Each row gives the calculated volume per atom, density, maximum zone-centre phonon frequency without LO shift and minimum optical phonon frequency of one of 13 crystals that contain gallium (PBEsol, VASP).

| crystal | structure | volume per atom (Å³) | density (g/cm³) | max. phonon at Γ, no LO shift (cm⁻¹) | min. optical phonon at Γ (cm⁻¹) |
|---|---|---|---|---|---|
| GaCu3 | Cu3Au type | 12.0 | 8.97 | 235 | 159.18 |
| AlGa2InO6 | R3 | 10.1 | 6.22 | 662 | 149.75 |
| GaCuPt | half-Heusler | 15.5 | 11.76 | 237 | 121.11 |
| Sc2AlGaN4 | P3m1 | 12.5 | 4.02 | 739 | 101.81 |
| Ga3AsP2 | Imm2 | 20.9 | 4.58 | 370 | 84.61 |
| AlGaBiAs | I2_12_12_1 | 26.9 | 5.87 | 342 | 46.76 |
| GaIn5SbP5 | Pmm2 | 25.8 | 4.93 | 327 | 34.29 |
| Ga4InSb3As2 | I-4m2 | 27.3 | 5.53 | 243 | 33.41 |
| AlGaIn4As6 | P3m1 | 26.4 | 5.27 | 349 | 30.24 |
| GaTlSb2 | P-4m2 | 32.4 | 6.63 | 195 | 28.78 |
| GaTlBi2 | P-4m2 | 27.7 | 10.35 | 86 | 17.70 |
| YSc2GaN4 | C2/m | 11.6 | 5.43 | 628 | -88.48 |
| LuGaO3 | R-3c | 10.7 | 9.04 | 705 | -142.48 |

GaTlSb2 has the largest volume per atom in the table, 32.4 Å³, and AlGa2InO6 the smallest, 10.1 Å³. In most pairs of crystals, the one with the higher maximum zone-centre phonon frequency without LO shift has the smaller volume per atom. AlGaIn4As6 goes against this: its maximum zone-centre phonon frequency without LO shift is higher than that of GaCu3 (349 cm⁻¹ against 235 cm⁻¹), yet its volume per atom is larger (26.4 Å³ against 12.0 Å³). AlGaBiAs is another exception: its maximum zone-centre phonon frequency without LO shift is higher than that of GaCuPt (342 cm⁻¹ against 237 cm⁻¹), yet its volume per atom of 26.9 Å³ is larger than the 15.5 Å³ of GaCuPt. Averaged over the 3 crystals that contain antimony, the volume per atom is 28.5 Å³, against 17.4 Å³ for the remainder. Any negative phonon frequency in the table is an imaginary one, and its presence means that this form of the structure is not stable.